### Calculated volume per atom, Debye temperature and formation energy of crystals of space group Imm2

The table below gives the volume per atom, Debye temperature and formation energy of 21 crystals of space group Imm2, as calculated with PET-MAD-S 1.6 in UPET. Unlike the other columns, the mean atomic mass follows from the formula and not from the calculations.

| crystal | volume per atom (Å³) | mean atomic mass (u) | elastic Debye temperature (K) | formation energy (eV/atom) |
|---|---|---|---|---|
| Hg3Te2Se | 33.559 | 156.0 | 127.89 | −0.22 |
| Al3In2Sb5 | 31.559 | 91.9 | 234.31 | −0.25 |
| ZnHg2Te2Se | 30.962 | 133.5 | 163.08 | −0.37 |
| AlGa4Sb5 | 29.039 | 91.5 | 247.78 | −0.24 |
| CdHg4Se4S | 28.861 | 126.3 | 146.72 | −0.36 |
| In5SbAs2P2 | 28.490 | 90.8 | 239.35 | −0.33 |
| Al5Sb4P | 27.478 | 65.3 | 306.83 | −0.32 |
| Al2Ga2InAs5 | 23.923 | 68.3 | 319.67 | −0.49 |
| Ga5As4P | 22.279 | 67.9 | 337.45 | −0.46 |
| Be3CdHgSe5 | 21.452 | 73.5 | 284.12 | −0.71 |
| Hf2SeS | 18.147 | 117.0 | 346.50 | −1.47 |
| TaNbAs2 | 17.466 | 105.9 | 383.71 | −0.71 |
| Ga2InAsN2 | 15.956 | 59.5 | 349.45 | −0.22 |
| AlWMo2 | 15.546 | 100.7 | 418.95 | −0.09 |
| NbVP2 | 14.650 | 51.4 | 592.18 | −0.99 |
| Hf2NbCN2 | 11.637 | 81.7 | 495.30 | −1.50 |
| ZrHfTiN3 | 11.183 | 59.9 | 578.35 | −1.94 |
| TaSi4C5 | 11.067 | 35.3 | 721.39 | −0.17 |
| Si4GeC5 | 10.659 | 24.5 | 995.60 | −0.20 |
| TiNb3N4 | 10.622 | 47.8 | 798.27 | −1.50 |
| TaNbVC3 | 10.514 | 60.1 | 610.29 | −0.66 |

The Debye temperature ranges from 127.89 K for Hg3Te2Se to 995.60 K for Si4GeC5. Where the Debye temperature is higher, the volume per atom is mostly smaller. This does not hold for Al3In2Sb5 and CdHg4Se4S. The Debye temperature of Al3In2Sb5 is higher (234.31 K against 146.72 K), but its volume per atom is larger, at 31.559 Å³ against 28.861 Å³.